Crystals of three elements and their Fermi velocity and density of states near the Fermi level

The table below lists the Fermi velocity and density of states near the Fermi level of 9 crystals of three elements, as calculated with PBE in CP2K. Before the calculations, the structures were relaxed with PBEsol. Unlike the other columns, the mean atomic mass is determined by the formula alone and was not calculated.

```
crystal               mean Fermi velocity (×10⁵ m/s)  mean atomic mass (u)  DOS within 0.2 eV of the Fermi level (states/eV per atom)
VMoSi (half-Heusler)                           3.731                  58.3                                                       0.68
FeCoNi (Imm2)                                  2.631                  57.8                                                       1.04
Cu2AgRh (P3m1)                                 3.870                  84.5                                                       0.75
MnFe2Si (Heusler)                              1.361                  48.7                                                       0.97
TaNbN2 (P-6m2)                                 4.586                  75.5                                                       0.18
ZrVMo2 (P2/m)                                  3.943                  83.5                                                       1.12
Hf2CN (P4/mmm)                                 9.281                  95.7                                                       0.21
InNiCu (I4mm)                                  6.921                  79.0                                                       0.48
TiTaGe2 (Pmm2)                                 5.860                  93.5                                                       0.44
```

As a rule, those crystals whose mean atomic mass is higher also have a Fermi velocity that is higher. An exception is Cu2AgRh compared with TaNbN2. Its mean atomic mass is higher: 84.5 u versus 75.5 u. Its Fermi velocity is lower: 3.870 ×10⁵ m/s versus 4.586 ×10⁵ m/s. The extremes of the Fermi velocity in this set are Hf2CN, at 9.281 ×10⁵ m/s, and MnFe2Si, at 1.361 ×10⁵ m/s, the former being the highest and the latter the lowest.